What follows are calculated density and formation energy for 8 crystals that contain silver. I did the calculations in GPAW at the PBEsol level. The mean atomic mass is not something I calculated. It follows directly from the formula.

\begin{tabular}{lrrrr}
\hline
crystal & structure & density (g/cm³) & formation energy (eV/atom) & mean atomic mass (u) \\
\hline
KSc2AgSe4 & P2/m & 4.962 & -1.306 & 69.10 \\
CuAgAs2S2 & Pmn2\_1 & 5.137 & -0.115 & 64.23 \\
ScAg2SbS4 & P2/m & 5.462 & -0.700 & 63.84 \\
TlAg2PS4 & I-42m & 5.530 & -0.264 & 72.42 \\
LiAg2As & Heusler & 7.585 & -0.180 & 74.40 \\
SrAg4BiAs & R3m & 8.682 & -0.255 & 114.71 \\
In2CuAg3Au2 & Pmm2 & 11.923 & 0.019 & 126.34 \\
AgAuPt2 & P2/m & 18.207 & -0.021 & 173.75 \\
\hline
\end{tabular}

Of all the crystals here, AgAuPt2 has the highest density, 18.207 g/cm³, and KSc2AgSe4 the lowest density, 4.962 g/cm³. As far as I can see, mean atomic mass and density tend to rise together here. One case that goes against this is KSc2AgSe4 and ScAg2SbS4: KSc2AgSe4 has the higher mean atomic mass of the two (69.10 u against 63.84 u), yet its density of 4.962 g/cm³ is lower than the 5.462 g/cm³ of ScAg2SbS4. The reason KSc2AgSe4 comes out less dense than ScAg2SbS4, despite its heavier atoms, is the volume per atom. It is 23.1 Å³ for KSc2AgSe4 and 19.4 Å³ for ScAg2SbS4. If I take only the 3 crystals that contain sulfur, the density averages 5.376 g/cm³. The others average 10.272 g/cm³.